Here are the Debye temperature and Young's modulus I got for 16 crystals of space group F-43m. All values were calculated in SevenNet 0.13.0 with SevenNet-0.

| crystal | elastic Debye temperature (K) | Young's modulus (GPa) |
|---|---|---|
| MgAl4CdO8 | 608.4 | 179 |
| MgSc4ZnO8 | 583.5 | 164 |
| LiCoIrSi | 350.6 | 156 |
| TaMnAlRu | 320.6 | 156 |
| MgZnIn4O8 | 399.3 | 129 |
| TaCoW2 | 214.6 | 117 |
| ZnIn4HgO8 | 327.7 | 109 |
| MgSc4ZnN4F4 | 397.9 | 77 |
| Sc2ZnN2F2 | 367.7 | 72 |
| TiSiO4 | 444.6 | 69 |
| MgZnIn4N4F4 | 291.4 | 68 |
| LaScAl4 | 303.4 | 66 |
| HfSiO4 | 307.7 | 61 |
| NaLuRhSb | 160.3 | 42 |
| SiPbO4 | 217.0 | 33 |
| RbKHfCl6 | 119.7 | 10 |

Of all the crystals in the table, MgAl4CdO8 came out with the highest Debye temperature, 608.4 K, while RbKHfCl6 came out with the lowest Debye temperature, 119.7 K. Crystals with a higher Debye temperature mostly had a higher Young's modulus as well. This did not hold for TiSiO4 compared with TaMnAlRu. With a higher Debye temperature of 444.6 K against 320.6 K, TiSiO4 still had a lower Young's modulus, 69 GPa against 156 GPa. Taking only the 5 crystals that contain magnesium, I got a mean Debye temperature of 456.1 K. The others gave a mean of 284.9 K. TaCoW2 and SiPbO4 had nearly the same Debye temperature (214.6 K and 217.0 K) but clearly different Young's modulus: 117 GPa against 33 GPa.